Results for crystals of space group P-6: elastic constant C12 and Young's modulus

For 13 crystals of space group P-6, the elastic constant C12 and Young's modulus were calculated with PET-MAD-S 1.6, using UPET, and are collected in the table below.

```
crystal     C12 (GPa)  Young's modulus (GPa)
Ga2Pt6Ge        187.0                     68
Ge3Sn3P5N3       27.4                     72
SrTiZn6Ge3       65.8                     89
Pd6SiGe2        143.6                    101
Ge3Sn3P2N6       66.3                    106
Hf3Ru3As2P      116.6                    222
TaVC2           205.4                    311
ZrTaN2          173.4                    363
TaNbVN3         206.9                    395
Ta5VN6          218.4                    408
Ta2NbN3         214.0                    418
NbVN2           205.9                    455
TaNb2V3N6       216.4                    466
```

Of the crystals in the table, Ta5VN6 has the highest elastic constant C12 (218.4 GPa) and Ge3Sn3P5N3 has the lowest elastic constant C12 (27.4 GPa). There is a general trend in the table. When the elastic constant C12 is higher, the Young's modulus is in most cases higher as well. An exception can be seen in Ga2Pt6Ge and Ge3Sn3P2N6. With an elastic constant C12 of 187.0 GPa against 66.3 GPa, Ga2Pt6Ge has the higher elastic constant C12, and still its Young's modulus is lower: 68 GPa against 106 GPa for Ge3Sn3P2N6. Among the crystals, 3 contain phosphorus. Their mean elastic constant C12 is 70.1 GPa, while the other crystals have a mean of 183.7 GPa.